The table lists ionisation energy, minimum direct gap and electron affinity for 10 films with (11-20) faces that contain oxygen. We compute all values with r2SCAN in the unnamed code. The structures come from an earlier relaxation with PBEsol, a different method from the one used here.

<table>
<tr><th>crystal</th><th>crystal structure</th><th>film</th><th>ionisation energy (eV)</th><th>minimum direct gap (eV)</th><th>electron affinity (eV)</th></tr>
<tr><td>ZnGeO3(11-20)</td><td>R-3</td><td>10.0 Å</td><td>7.6</td><td>2.44</td><td>5.18</td></tr>
<tr><td>Cd2H2BrClO2(11-20)</td><td>P3m1</td><td>7.4 Å</td><td>7.4</td><td>3.47</td><td>3.94</td></tr>
<tr><td>CdSnO3(11-20)</td><td>R-3</td><td>8.2 Å</td><td>7.1</td><td>1.71</td><td>5.43</td></tr>
<tr><td>YAlO3(11-20)</td><td>R-3c</td><td>10.5 Å</td><td>6.8</td><td>4.77</td><td>2.05</td></tr>
<tr><td>MgGaInO4(11-20)</td><td>R3m</td><td>8.4 Å</td><td>6.2</td><td>2.36</td><td>3.89</td></tr>
<tr><td>ScZnAlO4(11-20)</td><td>R3m</td><td>4.8 Å</td><td>6.0</td><td>3.50</td><td>2.54</td></tr>
<tr><td>Mg3ZnO4(11-20)</td><td>R-3m</td><td>6.0 Å</td><td>5.0</td><td>2.01</td><td>2.94</td></tr>
<tr><td>LaCoO3(11-20)</td><td>R-3c</td><td>5.4 Å</td><td>4.9</td><td>0.49</td><td>4.44</td></tr>
<tr><td>In2AgAuO4(11-20)</td><td>P-6m2</td><td>6.6 Å</td><td>4.7</td><td>0.17</td><td>4.52</td></tr>
<tr><td>NaCoO2(11-20)</td><td>R-3m</td><td>7.2 Å</td><td>3.5</td><td>0.41</td><td>3.12</td></tr>
</table>

- For the minimum direct gap, YAlO3(11-20) leads the table with 4.77 eV, and In2AgAuO4(11-20) comes last with 0.17 eV.
- The table shows the minimum direct gap mostly following the ionisation energy: higher ionisation energy, larger minimum direct gap.
- Compare ZnGeO3(11-20) with YAlO3(11-20): the ionisation energy of ZnGeO3(11-20) is higher (7.6 eV against 6.8 eV), and still its minimum direct gap is smaller, at 2.44 eV against 4.77 eV.
- The comparison of CdSnO3(11-20) with ScZnAlO4(11-20) yields a further exception. Here CdSnO3(11-20) shows the higher ionisation energy, 7.1 eV against 6.0 eV for ScZnAlO4(11-20), and still its minimum direct gap is smaller, namely 1.71 eV rather than 3.50 eV.